Below are mean nearest-neighbour distances for 16 crystals of space group Cmmm that contain ruthenium. The values come from r2SCAN calculations run in VASP. Mean atomic mass is a property of the formula, not a result of these runs.

```
crystal       mean atomic mass (u)  mean nearest-neighbour distance (Å)
Ta2CuRu                        132                                 2.75
TaNb2Ru9                       106                                 2.74
CuRuMo2                         89                                 2.68
Al4RuMo                         51                                 2.63
Al3Pt2Ru                        95                                 2.61
Al4CuRu                         45                                 2.57
Pd2Ru3Si3Ge2                    75                                 2.57
Al4NiPt2Ru                      82                                 2.55
Al6NiCu2Ru3                     54                                 2.54
CoNi2RuSi8                      42                                 2.32
Ca4TiRuO8                       31                                 2.02
IrRuO4                          60                                 1.95
Ir2RuWO8                        66                                 1.95
IrRu3O8                         52                                 1.94
RuGeO4                          40                                 1.91
RuSiO4                          32                                 1.81
```

Crystals with a larger mean nearest-neighbour distance mostly have a higher mean atomic mass as well. Against the trend, Al4CuRu has a larger mean nearest-neighbour distance than Ir2RuWO8, 2.57 Å against 1.95 Å, and a mean atomic mass that is lower, 45 u against 66 u. These results say nothing about whether each crystal can be made. A few exist only on paper.